**Carbon interstitials: calculated defect formation energy and density of states near the Fermi level**

Calculations with PBEsol in VASP supplied the defect formation energy and density of states near the Fermi level shown here for 13 carbon interstitials.

```json
[
  {"crystal": "W2C", "crystal structure": "Pbcn", "defect": "C interstitial, cell of 25 atoms", "defect formation energy (eV)": 1.866, "DOS within 0.4 eV of the Fermi level (states/eV per atom)": 0.5},
  {"crystal": "CsO2", "crystal structure": "I4/mmm", "defect": "C interstitial, −2% biaxial strain in the (001) plane, cell of 25 atoms", "defect formation energy (eV)": -4.362, "DOS within 0.4 eV of the Fermi level (states/eV per atom)": 0.8},
  {"crystal": "Al7Ni", "crystal structure": "I4/mmm", "defect": "C interstitial, cell of 33 atoms", "defect formation energy (eV)": 1.358, "DOS within 0.4 eV of the Fermi level (states/eV per atom)": 0.4},
  {"crystal": "NiSi", "crystal structure": "Pmmn", "defect": "C interstitial, cell of 33 atoms", "defect formation energy (eV)": 3.651, "DOS within 0.4 eV of the Fermi level (states/eV per atom)": 0.3},
  {"crystal": "ZrTaC2", "crystal structure": "C2/m", "defect": "C interstitial, cell of 33 atoms", "defect formation energy (eV)": 4.027, "DOS within 0.4 eV of the Fermi level (states/eV per atom)": 0.3},
  {"crystal": "LaZnPd2", "crystal structure": "P6_3/mmc", "defect": "C interstitial, cell of 33 atoms", "defect formation energy (eV)": 2.265, "DOS within 0.4 eV of the Fermi level (states/eV per atom)": 0.5},
  {"crystal": "HfTiCN", "crystal structure": "R-3m", "defect": "C interstitial, cell of 33 atoms", "defect formation energy (eV)": 4.858, "DOS within 0.4 eV of the Fermi level (states/eV per atom)": 0.3},
  {"crystal": "NaMg4Sc", "crystal structure": "F-43m", "defect": "C interstitial, cell of 25 atoms", "defect formation energy (eV)": 0.901, "DOS within 0.4 eV of the Fermi level (states/eV per atom)": 0.7},
  {"crystal": "Ba3Au2", "crystal structure": "R-3", "defect": "C interstitial, cell of 31 atoms", "defect formation energy (eV)": 2.001, "DOS within 0.4 eV of the Fermi level (states/eV per atom)": 0.8},
  {"crystal": "Ti2CO", "crystal structure": "R-3m", "defect": "C interstitial, cell of 29 atoms", "defect formation energy (eV)": 4.593, "DOS within 0.4 eV of the Fermi level (states/eV per atom)": 0.4},
  {"crystal": "Hf2S", "crystal structure": "P6_3/mmc", "defect": "C interstitial, cell of 25 atoms", "defect formation energy (eV)": -1.857, "DOS within 0.4 eV of the Fermi level (states/eV per atom)": 0.4},
  {"crystal": "CaFe2As2", "crystal structure": "I4/mmm", "defect": "C interstitial, cell of 26 atoms", "defect formation energy (eV)": 2.338, "DOS within 0.4 eV of the Fermi level (states/eV per atom)": 0.7},
  {"crystal": "TiC", "crystal structure": "rock salt", "defect": "C interstitial, cell of 33 atoms", "defect formation energy (eV)": 4.784, "DOS within 0.4 eV of the Fermi level (states/eV per atom)": 0.2}
]
```

In general, a higher defect formation energy goes with a lower density of states near the Fermi level in this table. The C interstitial in CaFe2As2 and the C interstitial in Hf2S run against this tendency: the C interstitial in CaFe2As2 has the higher defect formation energy of the two (2.338 eV against -1.857 eV), yet its density of states near the Fermi level is higher (0.7 states/eV per atom against 0.4 states/eV per atom). At 4.858 eV, the defect formation energy of the C interstitial in HfTiCN is the highest listed. The C interstitial in CsO2 sits at the other end with -4.362 eV.